**Formation energy, lattice parameter c and lattice parameter b for crystals of space group Pnma that contain palladium**

Here we collect 6 crystals of space group Pnma that contain palladium. For each one the table gives the formation energy, lattice parameter c and lattice parameter b, calculated with PBEsol using GPAW 26.7.0.

```
crystal  formation energy (eV/atom)  c (Å)  b (Å)
PdSn                        -0.5779   6.30  3.926
HfPdSi                      -1.0208   7.53  3.859
Pd2Si                       -0.7372   7.30  3.697
PdSi                        -0.6130   6.08  3.458
PdGe                        -0.5164   6.20  3.570
GaPd2                       -0.6744   7.78  4.048
```

Crystals with a larger lattice parameter c tend to have a lower formation energy, though not in every case. The tendency does not hold for PdSn and PdSi. The lattice parameter c of PdSn is 6.30 Å and that of PdSi is 6.08 Å, but the formation energy of PdSn (-0.5779 eV/atom) is higher than that of PdSi (-0.6130 eV/atom). The highest formation energy in the table belongs to PdGe (-0.5164 eV/atom). The lowest formation energy belongs to HfPdSi (-1.0208 eV/atom).